Calculated density, mean nearest-neighbour distance, maximum zone-centre phonon frequency without LO shift and minimum optical phonon frequency of crystals of three elements

Using the unnamed code with PBEsol, I calculated the density, mean nearest-neighbour distance, maximum zone-centre phonon frequency without LO shift and minimum optical phonon frequency of 10 crystals of three elements, and these are the values.

\begin{tabular}{lrrrrr}
\hline
crystal & structure & density (g/cm³) & mean nearest-neighbour distance (Å) & max. phonon at Γ, no LO shift (cm⁻¹) & min. optical phonon at Γ (cm⁻¹) \\
\hline
Li2CO3 & C2/m & 2.29 & 1.543 & 1466.4 & -128.1 \\
LiScO2 & P6\_3/mmc & 2.83 & 1.851 & 915.4 & -131.1 \\
TiRu3O8 & P2/m & 6.41 & 1.942 & 743.4 & -110.5 \\
Hf2TiN & Cmmm & 10.83 & 2.157 & 674.5 & 117.6 \\
SrHfO3 & R-3 & 7.16 & 2.125 & 654.4 & 113.9 \\
SiPbAs2 & I-42d & 6.62 & 2.517 & 397.3 & 32.1 \\
La3GaO & Pm-3m & 6.92 & 2.675 & 384.3 & 80.7 \\
CdZnS2 & R3m & 4.60 & 2.370 & 334.3 & 35.0 \\
CuBiS2 & I-42d & 5.94 & 2.391 & 286.1 & -26.9 \\
CoCuGe2 & Pmn2\_1 & 8.25 & 2.344 & 270.6 & 92.7 \\
\hline
\end{tabular}

The maximum zone-centre phonon frequency without LO shift and the mean nearest-neighbour distance tend to run against each other: a higher maximum zone-centre phonon frequency without LO shift mostly comes with a smaller mean nearest-neighbour distance. One exception is SiPbAs2: its maximum zone-centre phonon frequency without LO shift is higher than that of CoCuGe2 (397.3 cm⁻¹ against 270.6 cm⁻¹), yet its mean nearest-neighbour distance is larger (2.517 Å against 2.344 Å). Of all entries, Li2CO3 shows the highest maximum zone-centre phonon frequency without LO shift, at 1466.4 cm⁻¹, while the lowest maximum zone-centre phonon frequency without LO shift belongs to CoCuGe2, at 270.6 cm⁻¹. The mean maximum zone-centre phonon frequency without LO shift is 832.8 cm⁻¹ for the 5 crystals that contain oxygen and 392.6 cm⁻¹ for the remaining ones.

I list imaginary phonon frequencies as negative numbers in the table. Any such value means the structure is not stable as given.